Using UPET 0.3.1 with PET-OMat-S, we obtained the formation energy and mean nearest-neighbour distance of 8 crystals of space group I4/mmm, listed in the table below.

<table>
<tr><th>crystal</th><th>formation energy (eV/atom)</th><th>mean nearest-neighbour distance (Å)</th></tr>
<tr><td>Ca2Bi</td><td>-0.7420</td><td>3.286</td></tr>
<tr><td>AuSn2</td><td>-0.0712</td><td>3.020</td></tr>
<tr><td>MgPd3</td><td>-0.4911</td><td>2.789</td></tr>
<tr><td>Fe2PdPt</td><td>-0.1569</td><td>2.686</td></tr>
<tr><td>VNi3</td><td>-0.2368</td><td>2.485</td></tr>
<tr><td>CeFe2Si2</td><td>-0.6574</td><td>2.444</td></tr>
<tr><td>Be3Ni</td><td>-0.3140</td><td>2.229</td></tr>
<tr><td>Ta2MoC3</td><td>-0.3866</td><td>2.192</td></tr>
</table>

The mean nearest-neighbour distance and the formation energy show no clear relation in this table.